## Elemental crystals: density of states near the Fermi level and Fermi velocity

The density of states near the Fermi level and Fermi velocity given here for 14 elemental crystals are computed values. They come from PBEsol calculations carried out with the unnamed code.

```
crystal  structure  DOS within 0.2 eV of the Fermi level (states/eV per atom)  mean Fermi velocity (×10⁵ m/s)
Gd             hcp                                                        1.9                            2.01
Pd             hcp                                                        2.3                            2.55
Lu            R-3m                                                        1.4                            2.77
Pd            Cmcm                                                        1.6                            3.26
Mn             bcc                                                        2.1                            3.27
W           P6/mmm                                                        1.3                            3.80
La          I4/mmm                                                        1.9                            4.08
Rh          I4/mmm                                                        1.5                            5.29
Re             bcc                                                        1.0                            7.70
Li            R-3m                                                        0.5                            7.72
K              fcc                                                        0.8                            8.04
Na             fcc                                                        0.5                           10.61
Ge        I4_1/amd                                                        0.4                           13.68
Al        I4_1/amd                                                        0.5                           13.80
```

Fermi velocity and density of states near the Fermi level tend to move in opposite directions. Where the Fermi velocity is higher, the density of states near the Fermi level is usually lower. Compare La with Lu. The Fermi velocity is 4.08 ×10⁵ m/s for La and 2.77 ×10⁵ m/s for Lu. The density of states near the Fermi level, however, is 1.9 states/eV per atom for La and 1.4 states/eV per atom for Lu, so that of La is higher. Rh and W likewise depart from the tendency. Of the two, Rh has the higher Fermi velocity (5.29 ×10⁵ m/s against 3.80 ×10⁵ m/s). Its density of states near the Fermi level (1.5 states/eV per atom) is still higher than that of W (1.3 states/eV per atom). Of all crystals listed, Pd (hcp) has the highest density of states near the Fermi level (2.3 states/eV per atom). Ge has the lowest density of states near the Fermi level (0.4 states/eV per atom).